### Table of change in volume per atom and distance to the site's neighbours for point defects in crystals that contain antimony

For 14 point defects in crystals that contain antimony, the change in volume per atom and distance to the site's neighbours were calculated with SevenNet-l3i5 in SevenNet and collected in the table below.

| crystal | crystal structure | defect | change in volume (%) | mean distance to neighbours (Å) |
|---|---|---|---|---|
| Al2GaInSb2As2 | Pm | 12.5% S, +1.2% biaxial strain in the (001) plane | −0.34 | 2.642 |
| Ga2SbAs | Pmm2 | S-doped, cell of 24 atoms | −0.40 | 2.530 |
| AlGaSbAs | P3m1 | 25% Si | 0.43 | 2.490 |
| In2SbAs | R3m | Hg-doped, cell of 28 atoms | −0.41 | 2.741 |
| B3SbAs2 | Cm | S-doped, cell of 36 atoms | −1.03 | 2.090 |
| IrSb3 | Im-3 | Ru-doped, cell of 32 atoms | −0.14 | 2.625 |
| MnPtSb | half-Heusler | 25% Zn | 0.18 | 2.727 |
| Ga3SbAs2 | P3m1 | 25% Ge | −1.61 | 2.486 |
| K6BiSbS8 | Cm | 8.33% Sr | −1.61 | 3.611 |
| AlGa2InSb4 | Pm | 12.5% Te | 0.78 | 2.844 |
| AlIn2Sb3 | I-4m2 | 10% Ge | −0.98 | 2.734 |
| BSbO4 | I4_1/amd | 25% Mo | 0.28 | 2.083 |
| KSb2 | C2/m | 25% Sr | −3.77 | 3.819 |
| Mn2Pt2SnSb | R3m | 25% Cr | 0.29 | 2.720 |

Of all entries, KSb2 with 25% Sr had the largest distance to the site's neighbours, at 3.819 Å, and BSbO4 with 25% Mo the smallest, at 2.083 Å. Knowing the change in volume per atom of a crystal here gave no clear indication of its distance to the site's neighbours.